Crystals with the wurtzite structure that contain nitrogen: calculated lattice parameter a and density

For 8 crystals with the wurtzite structure that contain nitrogen, the table lists the lattice parameter a and density as computed with r2SCAN+SOC. I ran all calculations in the unnamed plane-wave code.

<table>
<tr><th>crystal</th><th>a (Å)</th><th>density (g/cm³)</th></tr>
<tr><td>AcN</td><td>4.2649</td><td>8.057</td></tr>
<tr><td>LaN</td><td>4.1542</td><td>5.795</td></tr>
<tr><td>InN</td><td>3.5467</td><td>6.864</td></tr>
<tr><td>GaN</td><td>3.1830</td><td>6.114</td></tr>
<tr><td>TaN</td><td>3.1334</td><td>12.517</td></tr>
<tr><td>AlN</td><td>3.1068</td><td>3.271</td></tr>
<tr><td>WN</td><td>2.8956</td><td>14.074</td></tr>
<tr><td>BN</td><td>2.5440</td><td>3.495</td></tr>
</table>

No consistent trend links the lattice parameter a to the density among these crystals. In terms of lattice parameter a, AcN (4.2649 Å) and BN (2.5440 Å) mark the two ends of the set. For TaN and AlN, the densities (12.517 g/cm³ and 3.271 g/cm³) differ clearly, although the lattice parameters a (3.1334 Å and 3.1068 Å) are nearly the same.